### Data set: volume per atom and density of elemental crystals

What follows is a table of volume per atom and density for 16 elemental crystals, computed with VASP at the PBEsol level.

| crystal | structure | volume per atom (Å³) | density (g/cm³) |
|---|---|---|---|
| Rb | Pnma | 90.3 | 1.6 |
| K | R-3m | 70.7 | 0.9 |
| Ca | P4/mmm | 41.3 | 1.6 |
| Ca | Pm-3n | 40.8 | 1.6 |
| Bi | Pm-3n | 30.8 | 11.3 |
| Tl | P1 | 28.6 | 11.9 |
| Sc | P6/mmm | 23.6 | 3.2 |
| Zr | I4_1/amd | 22.5 | 6.7 |
| Ge | Ia-3 | 20.9 | 5.8 |
| Ta | Pm-3m | 19.9 | 15.1 |
| Ga | C2/c | 18.0 | 6.4 |
| Ag | fcc | 16.6 | 10.8 |
| Os | Pm-3m | 16.2 | 19.5 |
| Pt | bcc | 15.2 | 21.3 |
| Zn | Pm-3n | 14.4 | 7.6 |
| Co | I4/mmm | 11.3 | 8.7 |

- Looking at the density and the volume per atom side by side, one tends to fall as the other rises: a higher density mostly comes with a smaller volume per atom.
- Set against Ga, Bi breaks the pattern: with 11.3 g/cm³ its density is higher than the 6.4 g/cm³ of Ga, but with 30.8 Å³ its volume per atom is larger than the 18.0 Å³ of Ga.
- Even with more volume per atom, Bi ends up denser than Ga, because its mean atomic mass of 208.98 u exceeds the 69.72 u of Ga by enough to compensate. Since density is simply mean atomic mass over volume per atom, nothing else is needed to explain this.
- The volume per atom ranges from 11.3 Å³ for Co up to 90.3 Å³ for Rb.